Calculated density, minimum direct gap and volume per atom for crystals of three elements

The table below lists the density, minimum direct gap and volume per atom of 11 crystals of three elements, as calculated with PBE in SIESTA. The mean atomic mass is included for reference. It is derived from the formula, not from the calculations.

```
crystal            mean atomic mass (u)  density (g/cm³)  minimum direct gap (eV)  volume per atom (Å³)
AlIn2N3 (P-3m1)                   49.77             7.08                    0.870                  11.7
Y3GaN4 (P3m1)                     49.06             4.88                    1.200                  16.7
ZnCd3Se4 (P3m1)                   89.81             5.35                    0.735                  27.9
NaAsF6 (R-3)                      26.49             3.09                    4.522                  14.2
RbIO4 (F-43m)                     46.06             3.01                    1.798                  25.4
ScGaN2 (C2/m)                     35.67             5.48                    1.437                  10.8
Tl2PdCl4 (P4/mmm)                 93.85             5.03                    1.416                  31.0
K2PtF6 (P-3m1)                    43.03             4.47                    2.404                  16.0
ScIn3N4 (P3m1)                    55.68             5.79                    0.549                  16.0
Al3InN4 (Pm-3m)                   31.47             5.25                    2.970                   9.9
CdHgS2 (R3m)                      94.28             5.83                    0.303                  26.9
```

On the whole, the crystals with the larger minimum direct gap are those with the lower density. AlIn2N3 and ScIn3N4 form an exception: with minimum direct gap values of 0.870 eV and 0.549 eV, the density of AlIn2N3 (7.08 g/cm³) is higher than that of ScIn3N4 (5.79 g/cm³).